## Computed effective hole mass and minimum direct gap in crystals of three elements

The table below lists the effective hole mass and minimum direct gap of 14 crystals of three elements, which I calculated with PBEsol in CP2K. These values rest on structures that had already been relaxed, using PBE+D3(BJ) rather than the present method. The mean atomic mass is taken from the formula, so it is not a calculated result like the rest of the table.

| crystal | hole mass (mₑ) | minimum direct gap (eV) | mean atomic mass (u) |
|---|---|---|---|
| Sn5Se2S8 (P-3m1) | 0.430 | 1.12 | 67 |
| W3MoSe8 (Pmm2) | 0.844 | 1.00 | 107 |
| Mo4Se7S (Cm) | 0.847 | 1.12 | 81 |
| MoTeSe (P-6m2) | 0.749 | 0.68 | 101 |
| W3MoSe8 (P-6m2) | 0.864 | 1.28 | 107 |
| ZrHfS4 (P-3m1) | 0.630 | 1.40 | 66 |
| TiAsCl (P3m1) | 1.534 | 0.83 | 53 |
| NbGaO4 (P2/m) | 1.264 | 2.61 | 38 |
| WMo2S6 (P3m1) | 0.657 | 1.58 | 63 |
| PtSnS4 (C2/m) | 0.466 | 1.10 | 74 |
| W4Se7S (Cm) | 0.786 | 1.16 | 110 |
| WSeS (R3m) | 0.683 | 1.80 | 98 |
| TaBiC2 (R3m) | 0.663 | 1.03 | 103 |
| HfSnS4 (P-3m1) | 0.685 | 1.61 | 71 |

I can make out no clear relation between mean atomic mass and effective hole mass in this table.